Each row gives one of 7 crystals that contain sulfur, with the minimum optical phonon frequency and elastic constant C44 calculated with WC in SIESTA 5.4.2.

| crystal | min. optical phonon at Γ (cm⁻¹) | C44 (GPa) |
|---|---|---|
| BaCa2PbS (P4/mmm) | −53.0 | 12.6 |
| ZnHgS2 (P6_3mc) | 19.6 | 13.3 |
| Zn3Cd2Se2S3 (R3m) | 24.1 | 14.9 |
| Zn3TeS2 (I-4m2) | 51.6 | 32.7 |
| Cd2PbSe2S (P-3m1) | 62.5 | 40.1 |
| ZnPbS2 (R-3m) | 78.1 | 43.8 |
| Sn3Te2S (P-3m1) | 34.2 | 51.4 |

Sn3Te2S has the highest elastic constant C44 in the table (51.4 GPa). The lowest belongs to BaCa2PbS (12.6 GPa). In most cases, a crystal with a higher minimum optical phonon frequency also has a higher elastic constant C44. One exception is Cd2PbSe2S. It has a higher minimum optical phonon frequency than Sn3Te2S, 62.5 cm⁻¹ against 34.2 cm⁻¹, but a lower elastic constant C44, 40.1 GPa against 51.4 GPa. In the table of phonon frequencies, a negative value denotes an imaginary frequency. Such a mode shows that the structure is not stable in this form.